Calculated outward shift of the neighbours and maximum shift of a host atom of tin vacancies

The following table reports the outward shift of the neighbours and maximum shift of a host atom of 7 tin vacancies. All values were computed at the PBE level with VASP.

| crystal | crystal structure | defect | mean outward shift of neighbours (Å) | max. shift of a host atom (Å) |
|---|---|---|---|---|
| Si7Sn | R3m | Sn vacancy, cell of 31 atoms | -0.459 | 0.68 |
| Al2SnPbO6 | R3 | Sn vacancy, cell of 39 atoms | 0.209 | 0.39 |
| Nb6SnPb | Pm-3 | Sn vacancy, cell of 31 atoms | -0.042 | 0.04 |
| Mg2GeSnO6 | R3 | Sn vacancy, cell of 39 atoms | 0.203 | 0.41 |
| SiGe3Sn2N8 | Pm | Sn vacancy (site 2 of 2), cell of 27 atoms | -0.002 | 0.35 |
| SiGeSn2O8 | Cmmm | Sn vacancy, cell of 23 atoms | 0.129 | 0.38 |
| PtSn2 | fluorite | Sn vacancy, cell of 23 atoms | 0.093 | 0.16 |

Among the crystals considered, the Sn vacancy in Al2SnPbO6 has the largest outward shift of the neighbours (0.209 Å) and the Sn vacancy in Si7Sn the smallest (-0.459 Å). The outward shift of the neighbours and the maximum shift of a host atom appear to be unrelated in this table. Those 3 crystals that contain oxygen show a mean outward shift of the neighbours of 0.180 Å, whereas the others show -0.103 Å.